This log entry collects the ionisation energy, electron affinity and band gap of 12 films that contain aluminium, calculated at the LDA level in GPAW 26.7.0. Structures were relaxed beforehand with r2SCAN.

| crystal | crystal structure | film | ionisation energy (eV) | electron affinity (eV) | band gap (eV) |
|---|---|---|---|---|---|
| Ga3AlN4(010) | Cm | 6.3 Å | 6.2 | 4.111 | 2.075 |
| AlP(11-20) | wurtzite | 15.4 Å | 5.8 | 4.029 | 1.795 |
| Li3AlGa2Se3S3(010) | Cm | 16.5 Å | 5.6 | 4.582 | 1.056 |
| Al2GaAsP2(010) | Imm2 | 5.9 Å | 5.6 | 5.260 | 0.374 |
| Al4Sb2AsP(010) | Cm | 4.1 Å | 5.5 | 3.687 | 1.844 |
| AlGaAsP(11-20) | P3m1 | 9.8 Å | 5.5 | 4.147 | 1.374 |
| AlBN2(11-20) | P3m1 | 10.0 Å | 5.3 | 2.660 | 2.677 |
| GaAlAs2(100) | Pmn2_1 | 12.2 Å | 5.3 | 4.388 | 0.940 |
| AlGa2As3(100) | Imm2 | 10.0 Å | 5.3 | 4.507 | 0.763 |
| AlGa2Sb2As(11-20) | P3m1 | 6.4 Å | 5.1 | 4.915 | 0.183 |
| AlGaSbAs(11-20) | R3m | 8.3 Å | 5.0 | 4.103 | 0.889 |
| AlIn2Sb3(11-20) | P3m1 | 9.1 Å | 4.8 | 3.906 | 0.858 |

As a rule, though with exceptions, the band gap is smaller in crystals whose electron affinity is larger. Not every pair follows the tendency. The electron affinity of AlGaAsP(11-20) is larger than that of AlIn2Sb3(11-20) (4.147 eV versus 3.906 eV), while its band gap of 1.374 eV is larger than the 0.858 eV of AlIn2Sb3(11-20). Range of electron affinity: from 2.660 eV for AlBN2(11-20) up to 5.260 eV for Al2GaAsP2(010).